I calculated the maximum shift of a host atom, outward shift of the neighbours and density of states near the Fermi level of 10 point defects in crystals that contain gallium with PBEsol, using VASP, and the values are collected in the table below.

| crystal | crystal structure | defect | max. shift of a host atom (Å) | mean outward shift of neighbours (Å) | DOS within 0.4 eV of the Fermi level (states/eV per atom) |
|---|---|---|---|---|---|
| AlGaPt10P2 | Pmmm | Al-on-Pt antisite (site 4 of 4), cell of 28 atoms | 0.216 | 0.2 | 0.3 |
| GaIn2Sb3 | P3m1 | Sb-on-In antisite (site 1 of 2), cell of 24 atoms | 0.188 | 0.1 | 0.2 |
| AlGaNi4Re2 | C2/m | Re-on-Ga antisite, cell of 32 atoms | 0.093 | 0.0 | 1.1 |
| Al2Ga2SbN3 | Pm | Sb-on-Ga antisite (next to 1 N), cell of 32 atoms | 0.247 | -0.1 | 0.1 |
| MnGa4 | Im-3m | Ga-on-Mn antisite, cell of 30 atoms | 0.067 | 0.1 | 0.4 |
| GaBAsP | P3m1 | P-on-B antisite, cell of 36 atoms | 0.368 | 0.3 | 0.2 |
| SrAlGa | P-6m2 | Sr vacancy, cell of 23 atoms | 0.105 | 0.0 | 0.6 |
| AlGa | C2/m | Al vacancy, cell of 35 atoms | 0.163 | -0.1 | 0.4 |
| Nb6AlGa | Pm-3 | Nb vacancy, cell of 31 atoms | 0.203 | 0.0 | 1.1 |
| Al2Ga3Sb4As | R3m | Sb-on-Ga antisite (site 3 of 3), cell of 30 atoms | 0.275 | 0.3 | 0.2 |

I see a general trend: a higher density of states near the Fermi level usually comes with a smaller maximum shift of a host atom. An exception I noticed is the Nb vacancy in Nb6AlGa: its density of states near the Fermi level of 1.1 states/eV per atom is above the 0.4 states/eV per atom of the Ga-on-Mn antisite in MnGa4, but its maximum shift of a host atom, 0.203 Å, is larger than the 0.067 Å I get for the Ga-on-Mn antisite in MnGa4. The 3 crystals that contain antimony have a mean density of states near the Fermi level of 0.2 states/eV per atom. For the others it is 0.6 states/eV per atom.